This table holds calculated maximum atomic spin moment and band gap on the k-point mesh for 20 crystals of space group P1. The method is r2SCAN, and the program is VASP 6.6.1. Structural relaxation used a different method, PBE+U. A gap below 0.1 eV counts as zero.

```json
[
  {"crystal": "RbZn3CoF9", "max. spin moment of an atom (μB)": 2.77, "gap on the k-point mesh (eV)": 1.84},
  {"crystal": "CsCoP3O9", "max. spin moment of an atom (μB)": 2.75, "gap on the k-point mesh (eV)": 1.80},
  {"crystal": "Na2V2NiO7", "max. spin moment of an atom (μB)": 1.67, "gap on the k-point mesh (eV)": 1.71},
  {"crystal": "Rb2V2Al2O7", "max. spin moment of an atom (μB)": 1.76, "gap on the k-point mesh (eV)": 1.21},
  {"crystal": "Cs3Mn2NiO6", "max. spin moment of an atom (μB)": 3.65, "gap on the k-point mesh (eV)": 1.14},
  {"crystal": "SrV2Al2O7", "max. spin moment of an atom (μB)": 1.82, "gap on the k-point mesh (eV)": 1.06},
  {"crystal": "Na6V2MnF18", "max. spin moment of an atom (μB)": 2.84, "gap on the k-point mesh (eV)": 0.78},
  {"crystal": "BaCo2Si2O8", "max. spin moment of an atom (μB)": 3.02, "gap on the k-point mesh (eV)": 0.69},
  {"crystal": "Zn2CrAs2O9", "max. spin moment of an atom (μB)": 2.07, "gap on the k-point mesh (eV)": 0.68},
  {"crystal": "La3Co5GeO14", "max. spin moment of an atom (μB)": 2.92, "gap on the k-point mesh (eV)": 0.54},
  {"crystal": "K2CrSi3O9", "max. spin moment of an atom (μB)": 2.08, "gap on the k-point mesh (eV)": 0.52},
  {"crystal": "Ca6Cr5O15", "max. spin moment of an atom (μB)": 2.69, "gap on the k-point mesh (eV)": 0.50},
  {"crystal": "La3HfCo5O14", "max. spin moment of an atom (μB)": 2.94, "gap on the k-point mesh (eV)": 0.42},
  {"crystal": "Ca2V2O6F", "max. spin moment of an atom (μB)": 0.93, "gap on the k-point mesh (eV)": 0.36},
  {"crystal": "Ti2V2Bi2O11", "max. spin moment of an atom (μB)": 1.05, "gap on the k-point mesh (eV)": 0.30},
  {"crystal": "Rb4Cr5O12", "max. spin moment of an atom (μB)": 2.92, "gap on the k-point mesh (eV)": 0.25},
  {"crystal": "BaVO3", "max. spin moment of an atom (μB)": 1.68, "gap on the k-point mesh (eV)": 0.23},
  {"crystal": "TiVMn4O8", "max. spin moment of an atom (μB)": 4.50, "gap on the k-point mesh (eV)": 0.11},
  {"crystal": "Sr5V2Cr3O14", "max. spin moment of an atom (μB)": 2.74, "gap on the k-point mesh (eV)": 0.00},
  {"crystal": "LiV4Cr3O12", "max. spin moment of an atom (μB)": 3.04, "gap on the k-point mesh (eV)": 0.00}
]
```

Band gap on the k-point mesh and maximum atomic spin moment are not clearly related in these data. Of all entries, TiVMn4O8 has the largest maximum atomic spin moment (4.50 μB) and Ca2V2O6F the smallest (0.93 μB).